The table lists minimum direct gap, density and volume per atom for 8 crystals of three elements, calculated with PBE+SOC in VASP 6.6.1. The mass column is derived from the formula alone.

| crystal | structure | minimum direct gap (eV) | mean atomic mass (u) | density (g/cm³) | volume per atom (Å³) |
|---|---|---|---|---|---|
| AlGa2N3 | P3m1 | 2.1 | 34.7 | 5.07 | 11.389 |
| CaTiO3 | cubic perovskite | 2.2 | 27.2 | 3.84 | 11.744 |
| SrTiO3 | cubic perovskite | 2.1 | 36.7 | 4.97 | 12.269 |
| PbTiO3 | cubic perovskite | 1.6 | 60.6 | 8.10 | 12.425 |
| BaTiO3 | cubic perovskite | 1.8 | 46.6 | 5.89 | 13.139 |
| Ga2InN3 | P3m1 | 0.3 | 49.4 | 6.22 | 13.174 |
| BaSnO3 | cubic perovskite | 0.8 | 60.8 | 6.88 | 14.675 |
| B2SbAs | P-4m2 | 0.8 | 54.6 | 5.62 | 16.136 |

Of all entries, CaTiO3 shows the largest minimum direct gap (2.2 eV) and Ga2InN3 the smallest (0.3 eV). Crystals with a larger minimum direct gap mostly have a smaller volume per atom. B2SbAs and Ga2InN3 go against this tendency. B2SbAs has the larger minimum direct gap (0.8 eV against 0.3 eV), yet its volume per atom is larger: 16.136 Å³ against 13.174 Å³.